## Crystals of space group P-3m1: calculated band gaps

For 10 crystals of space group P-3m1 I computed band gaps at the MS2 level in GPAW. The table gives the values. All structures used here had first been relaxed with rev-vdW-DF2. The mean atomic mass is given by the formula and was not part of the calculations.

\begin{tabular}{lrr}
\hline
crystal & mean atomic mass (u) & band gap (eV) \\
\hline
In2Ge2Te5 & 113 & 0.000 \\
Cr2Ge2O5 & 37 & 0.000 \\
Ge2Sb2S5 & 61 & 0.433 \\
Pt2Bi2Te5 & 161 & 0.000 \\
Sc4GeTe7 & 95 & 0.562 \\
Sc2Ge2Te5 & 97 & 0.679 \\
Sc2Ge2S5 & 44 & 1.067 \\
Al2Ge2S5 & 40 & 0.000 \\
Ga4GeTe7 & 104 & 0.000 \\
GeBi4Te7 & 150 & 0.424 \\
\hline
\end{tabular}

The mean band gap is 0.769 eV for the 3 crystals that contain scandium and 0.122 eV for those that do not. Comparing the mean atomic mass with the band gap, I find no consistent pattern.